Results for crystals that contain aluminium: density, estimated Vickers hardness and elastic constant C33

Every value in the table below is a calculated one: UPET was used with PET-MAD-S 1.6 to obtain the density, estimated Vickers hardness and elastic constant C33 of 8 crystals that contain aluminium.

```
crystal	density (g/cm³)	estimated Vickers hardness (GPa)	C33 (GPa)
AlGa2Sb3 (I-4m2)	5.1	4.15	74
AlGaIn2Sb2As2 (P-4m2)	5.2	4.14	78
Al4GaAs5 (I-4)	4.0	6.03	103
Al2SbAs (R3m)	4.0	4.82	118
AlIn4As2P3 (R3m)	4.7	4.57	124
Al2In4As5P (P3m1)	4.9	4.60	129
Al2Ga2SbAs3 (P3m1)	4.6	5.59	138
Al5As4P (R3m)	3.4	6.20	142
```

Of all the crystals in the table, AlGaIn2Sb2As2 has the highest density, at 5.2 g/cm³, and Al5As4P the lowest density, at 3.4 g/cm³. A higher estimated Vickers hardness and a lower density tend to go together in these crystals, even if not every crystal fits the pattern. Al2In4As5P and AlIn4As2P3 are an example that does not fit. Although the estimated Vickers hardness of Al2In4As5P is higher (4.60 GPa, versus 4.57 GPa for AlIn4As2P3), its density is higher (4.9 g/cm³, versus 4.7 g/cm³).

Not every crystal in this list is necessarily one that can be made. Calculations of this kind cannot settle that question, and some of the crystals exist only on paper.